**Maximum gap near the Fermi level and substitution energy calculated for point defects in crystals that contain gallium**

Using Quantum ESPRESSO 7.5, the maximum gap near the Fermi level and substitution energy of the 18 point defects in crystals that contain gallium collected in this table were computed with PBEsol.

| crystal | crystal structure | defect | max. gap near the Fermi level (eV) | substitution energy (eV) |
|---|---|---|---|---|
| AlGaIn4As2P4 | C222 | S-doped, cell of 24 atoms | 0.470 | -0.1 |
| Ga3AlN4 | Pm | Si-doped, cell of 32 atoms | 2.476 | 0.2 |
| AlGaAsP | P3m1 | In-doped, cell of 32 atoms | 0.991 | 0.5 |
| GaBP2 | P3m1 | Ge-doped, cell of 36 atoms | 0.239 | 1.1 |
| ZnGa2O4 | spinel | In-doped, cell of 28 atoms | 1.876 | 1.5 |
| ScAlGa2N4 | Pm | Hf-doped, cell of 32 atoms | 2.587 | 1.7 |
| AlGaInN3 | P3m1 | Cd-doped, cell of 36 atoms | 0.672 | 1.8 |
| AlGaAg2O4 | P-3m1 | Sn-doped, cell of 32 atoms | 0.601 | 1.9 |
| GaAlP2 | R3m | C-doped, cell of 28 atoms | 1.380 | 2.8 |
| Al2GaInN4 | P-42m | Pb-doped, cell of 32 atoms | 0.945 | 3.7 |
| Al5GaN6 | P3m1 | C-doped, cell of 48 atoms | 2.089 | 4.0 |
| GaInO3 | R32 | N-doped, cell of 40 atoms | 0.558 | 4.7 |
| GaAl3N4 | P-42m | Pb-doped, −3% biaxial strain in the (001) plane, cell of 32 atoms | 1.952 | 5.2 |
| GaAlN2 | R3m | Pb-doped, cell of 28 atoms | 1.505 | 5.8 |
| GaBN2 | P3m1 | Pb-doped, cell of 48 atoms | 0.912 | 6.3 |
| Al2GaInO6 | Cm | Cd-doped, cell of 30 atoms | 2.309 | 6.4 |
| ScAlGaN3 | I4mm | Hg-doped, −2% biaxial strain in the (001) plane, cell of 30 atoms | 0.702 | 6.8 |
| Al2GaN3 | Cm | Hg-doped, cell of 36 atoms | 2.255 | 7.0 |

Across the table, the substitution energy ranges from -0.1 eV for S-doped AlGaIn4As2P4 to 7.0 eV for Hg-doped Al2GaN3. No clear relation between the maximum gap near the Fermi level and the substitution energy is apparent in this table.

The defects are neutral, and their energies refer to atoms exchanged with the pure elements.